For 9 crystals that contain boron, the density and volume per atom were calculated with r2SCAN, using VASP, and the results are collected in the following table. No calculation is needed for the mean atomic mass, which is determined by the formula of each crystal.

```
crystal             density (g/cm³)  volume per atom (Å³)  mean atomic mass (u)
Ga2BSbP2 (I-4m2)              4.733                  19.5                 55.66
B12Bi2SbAs3P6 (Pm)            5.381                  13.9                 45.00
MgSi2B2 (Pnnm)                2.469                  13.7                 20.42
KBe2BO3F2 (R32)               2.448                  11.6                 17.10
Lu2Co5RuB4 (Cmmm)            10.055                  10.9                 65.74
YScBN3 (P3m1)                 4.932                  10.5                 31.12
ScCo3B2 (P6/mmm)              6.707                  10.0                 40.56
AlB2N3 (Cm)                   2.905                   8.6                 15.10
V3B4 (Immm)                   5.500                   8.5                 28.01
```

The highest density in the table is found for Lu2Co5RuB4, at 10.055 g/cm³, and the lowest density for KBe2BO3F2, at 2.448 g/cm³. If the crystals are compared pairwise, the one with the higher mean atomic mass mostly also has the higher density. If Ga2BSbP2 is compared with V3B4, the tendency is seen to be reversed. The mean atomic mass of Ga2BSbP2 (55.66 u) is higher than that of V3B4 (28.01 u), whereas its density (4.733 g/cm³) is lower than that of V3B4 (5.500 g/cm³). The lower density of Ga2BSbP2 compared with V3B4 is accounted for entirely by the room its atoms take up, with a volume per atom of 19.5 Å³ against 8.5 Å³. The heavier atoms of Ga2BSbP2 are outweighed by this difference in volume. Whether all of these crystals can actually be made is not shown by calculations of this kind, and some exist only on paper.